### Crystals that contain lithium: transverse speed of sound and bulk modulus

The table below lists the transverse speed of sound and bulk modulus of 6 crystals that contain lithium, all calculated with vdW-DF in SIESTA 5.4.2.

```
crystal,transverse speed of sound (km/s),bulk modulus (GPa)
LiMg (P4/mmm),3.645,23.3
LiMg (CsCl type),3.802,25.3
LiLaAg (P-6m2),1.569,36.7
LiIn2Ir (Heusler),1.782,88.8
LiTaO3 (R3c),3.260,116.9
Li2TaNbO6 (R-3),4.060,136.9
```

I could not find a clear connection between the bulk modulus and the transverse speed of sound in these results. Of the crystals in the table, Li2TaNbO6 has the highest transverse speed of sound (4.060 km/s) and LiLaAg has the lowest transverse speed of sound (1.569 km/s).